Calculated effective electron mass and band gap for crystals that contain niobium

Each row of the table is one of 7 crystals that contain niobium, and the columns give the effective electron mass and band gap. All values come from calculations with AM05, run in SIESTA.

```
crystal      structure  electron mass (mₑ)  band gap (eV)
Sr2NbBiO6         Amm2               2.071          3.276
NbVZnCdO7           P1               1.687          2.738
Li2TaNbO6           R3               1.224          3.380
NaLiTaNbO6          R3               1.130          3.075
Nb2O5             Pmmn               0.592          2.018
Nb2S5             Pmmn               0.423          0.404
SrLi2TaNbO7       I4mm               0.413          1.481
```

In most cases, a crystal whose effective electron mass is larger also has a band gap that is larger, although there are exceptions. Sr2NbBiO6 and Li2TaNbO6 go against this tendency. The effective electron mass of Sr2NbBiO6 (2.071 mₑ) is larger than that of Li2TaNbO6 (1.224 mₑ), yet its band gap (3.276 eV) is smaller than the band gap of Li2TaNbO6 (3.380 eV). The band gap ranges from 0.404 eV for Nb2S5 to 3.380 eV for Li2TaNbO6.